For 13 crystals of two elements, the table reports the elastic constant C11, maximum zone-centre phonon frequency without LO shift and density, computed at the PET-OMat-S level in UPET 0.3.1.

```
crystal,structure,C11 (GPa),"max. phonon at Γ, no LO shift (cm⁻¹)",density (g/cm³)
Cd2Pb,antifluorite,8,59.69,7.783
SrLi2,cubic Laves,14,246.61,1.741
Si7Sn3,R3m,121,466.23,3.715
GaP,zinc blende,122,345.73,4.006
Si7Ge5,P3m1,145,476.61,3.567
NbCu,WC type,157,223.11,8.344
Ti3Cu,Pm-3n,226,292.87,5.531
CuW2,fluorite,230,236.17,14.520
Ti3N,P6_322,238,580.27,4.730
GaRu3,I4/mmm,288,232.16,11.065
SrB6,Pm-3m,420,1187.12,3.429
TaIr3,Cu3Au type,502,168.77,20.818
OsRe3,Pm-3n,582,242.56,20.577
```

As a tendency, the density is lower for crystals whose maximum zone-centre phonon frequency without LO shift is higher. The tendency does not hold for Ti3N and SrLi2. Although the maximum zone-centre phonon frequency without LO shift of Ti3N is higher (580.27 cm⁻¹ compared with 246.61 cm⁻¹), its density, 4.730 g/cm³, is higher than that of SrLi2, 1.741 g/cm³. SrLi2 and OsRe3 have nearly the same maximum zone-centre phonon frequency without LO shift (246.61 cm⁻¹ and 242.56 cm⁻¹) but clearly different values of the density (1.741 g/cm³ and 20.577 g/cm³).